### Films with (100) faces: minimum direct gap, electron affinity and ionisation energy

The table lists minimum direct gap, electron affinity and ionisation energy for 9 films with (100) faces, calculated with HSE03 in VASP 6.6.1. Structures were relaxed beforehand with PBE.

```
crystal           crystal structure    film  minimum direct gap (eV)  electron affinity (eV)  ionisation energy (eV)
TiO2(100)                      Pbcn   6.9 Å                     3.73                   4.988                    8.71
ZrTiO4(100)                   I-4m2   7.8 Å                     4.49                   3.470                    7.68
HfTiO4(100)                   I-4m2   5.9 Å                     4.02                   3.760                    7.54
Li3AgBrCl3(100)                I4mm  12.9 Å                     4.62                   2.801                    6.63
ZrO2(100)                  P4_2/nmc   9.1 Å                     4.25                   1.804                    5.86
Ga2SbP(100)                  Pmn2_1   8.3 Å                     2.04                   3.672                    5.39
In3AsP2(100)                  I-4m2   8.5 Å                     1.53                   3.853                    5.38
Sc2GeTe2Se2(100)               Imm2   8.6 Å                     0.94                   3.845                    4.78
SrSnN2(100)                  P4/nmm   4.0 Å                     1.26                   2.835                    3.91
```

Minimum direct gap ranges from 0.94 eV for Sc2GeTe2Se2(100) to 4.62 eV for Li3AgBrCl3(100). The ionisation energy is mostly higher where the minimum direct gap is larger. Li3AgBrCl3(100) and TiO2(100) break the pattern. The minimum direct gap of Li3AgBrCl3(100) is larger (4.62 eV against 3.73 eV), but its ionisation energy is lower (6.63 eV against 8.71 eV). For the 4 crystals that contain oxygen, the mean minimum direct gap comes to 4.12 eV. The remaining crystals give 2.08 eV.